Calculated Poisson's ratios of 11 crystals that contain tantalum (MACE-MPA-0, MACE 0.3.16). The mean atomic mass requires no calculation, only the formula.

| crystal | structure | mean atomic mass (u) | Poisson's ratio |
|---|---|---|---|
| TiTaVSi6 | P2 | 49.81 | 0.22 |
| TiTaNbC3 | Imm2 | 59.63 | 0.23 |
| TaNb7P8 | Fmm2 | 67.44 | 0.26 |
| Sr2ScTaO6 | P4/mmm | 49.71 | 0.26 |
| TaSeO | Cmmm | 91.97 | 0.30 |
| ScTaO4 | I4_1md | 48.32 | 0.30 |
| ScTa2VO8 | Imm2 | 48.82 | 0.30 |
| Ta2S5 | C2/m | 74.60 | 0.31 |
| TaMoN2 | P6_3/mmc | 76.23 | 0.32 |
| Ba2LaTaO6 | C2/m | 69.05 | 0.34 |
| TaNbH2O6 | C2/c | 37.19 | 0.35 |

The Poisson's ratio does not follow the mean atomic mass in any clear way here. For the 6 crystals that contain oxygen, the Poisson's ratio averages 0.31. The remaining crystals average 0.27.